Maximum gap near the Fermi level and defect formation energy of point defects in crystals that contain cadmium

Below you'll find the maximum gap near the Fermi level and defect formation energy of 6 point defects in crystals that contain cadmium. Everything was calculated in VASP 6.6.1 at the HSE06 level.

| crystal | crystal structure | defect | max. gap near the Fermi level (eV) | defect formation energy (eV) |
|---|---|---|---|---|
| Ga4CdO7 | C2/c | O interstitial, cell of 25 atoms | 3.72 | 1.91 |
| Cd2SeS | I-42d | Se-on-S antisite, cell of 40 atoms | 1.82 | 0.00 |
| CdSiSnO5 | C2/c | Si-on-Sn antisite, cell of 48 atoms | 3.93 | −2.39 |
| Zn3Cd4SeS6 | R3m | Cd interstitial, cell of 43 atoms | 1.69 | 2.63 |
| Mg3Cd3Te2S4 | Pm | Cd-on-Mg antisite (site 1 of 3), cell of 48 atoms | 1.83 | 1.33 |
| ZnCd4Te4Se | I-4m2 | Cd-on-Te antisite (next to 2 Cd and 2 Zn), cell of 30 atoms | 0.70 | 3.54 |

- Maximum gap near the Fermi level and defect formation energy mostly pull in opposite directions in this table.
- One exception is the O interstitial in Ga4CdO7 against the Se-on-S antisite in Cd2SeS: the O interstitial in Ga4CdO7 has the larger maximum gap near the Fermi level (3.72 eV versus 1.82 eV), but its defect formation energy is higher, 1.91 eV versus 0.00 eV.
- Take the 3 crystals that contain selenium: mean maximum gap near the Fermi level 1.40 eV. The others: mean maximum gap near the Fermi level 3.16 eV.

All defects are taken as neutral. Their energies refer to exchanging atoms with the pure elements.